Results for films with (110) faces, mean nearest-neighbour distance and work function

Below you'll find mean nearest-neighbour distance and work function of 9 films with (110) faces, as calculated with PBEsol in VASP.

| crystal | crystal structure | film | mean nearest-neighbour distance (Å) | work function (eV) |
|---|---|---|---|---|
| LaSb(110) | rock salt | 11.4 Å | 3.179 | 3.592 |
| Ru2SiGe(110) | P4/mmm | 6.3 Å | 2.490 | 4.875 |
| CdO(110) | rock salt | 5.0 Å | 2.299 | 4.915 |
| SrCd(110) | – | 11 Å, Sr at the surface | 3.335 | 2.859 |
| Ga2Pb3Bi5(110) | – | 12 Å, Ga at the surface | 3.270 | 4.045 |
| NbP(110) | I4_1md | 8.2 Å | 2.461 | 4.002 |
| Li(110) | – | 10 Å, Li at the surface | 2.901 | 3.324 |
| TiTa2(110) | – | 14 Å, Ti at the surface | 2.741 | 4.092 |
| MgAu(110) | – | 9 Å, Au at the surface | 2.778 | 4.096 |

Crystals with a larger work function mostly have a smaller mean nearest-neighbour distance, though not in every case. Not every crystal follows the trend. For MgAu(110) the work function is 4.096 eV, larger than the 4.002 eV of NbP(110), and still its mean nearest-neighbour distance (2.778 Å) is larger than that of NbP(110) (2.461 Å). The work function of Ga2Pb3Bi5(110) (4.045 eV) is close to that of NbP(110) (4.002 eV). Their mean nearest-neighbour distance, however, is 3.270 Å and 2.461 Å respectively. The largest work function in the table belongs to CdO(110) at 4.915 eV, and the smallest to SrCd(110) at 2.859 eV.